Recorded below are the ionisation energy and minimum direct gap of 10 films that contain fluorine. Every value was calculated with PBE0@PBE using GPAW. The structures used here come from an earlier relaxation carried out with PBEsol.

\begin{tabular}{lrrrr}
\hline
crystal & crystal structure & film & ionisation energy (eV) & minimum direct gap (eV) \\
\hline
Al4N3F3(100) & C2 & 16.2 Å & 6.1 & 3.778 \\
LiSbBr2F2(100) & Pmn2\_1 & 5.9 Å & 7.0 & 4.042 \\
SnF2(001) & P4\_12\_12 & 6.1 Å & 6.7 & 4.970 \\
CdF2(110) & fluorite & 3.8 Å & 9.9 & 6.268 \\
RbSO2F(001) & P2\_1/m & 13.6 Å & 7.7 & 6.486 \\
BaZnF4(110) & Cmc2\_1 & 12.1 Å & 8.5 & 7.774 \\
CaLiAlF6(11-20) & P312 & 5.0 Å & 10.6 & 9.129 \\
K2SiF6(110) & Fm-3m & 5.7 Å & 10.5 & 9.659 \\
SrF2(001) & Pnma & 3.7 Å & 10.8 & 9.812 \\
NaPF6(001) & Fm-3m & 11.7 Å & 11.6 & 10.284 \\
\hline
\end{tabular}

On the whole, the ionisation energy is higher where the minimum direct gap is larger. The tendency fails for SnF2(001) relative to LiSbBr2F2(100): the minimum direct gap is larger for SnF2(001) (4.970 eV, as against 4.042 eV), whereas the ionisation energy is lower (6.7 eV, as against 7.0 eV). The highest ionisation energy belongs to NaPF6(001) (11.6 eV) and the lowest to Al4N3F3(100) (6.1 eV).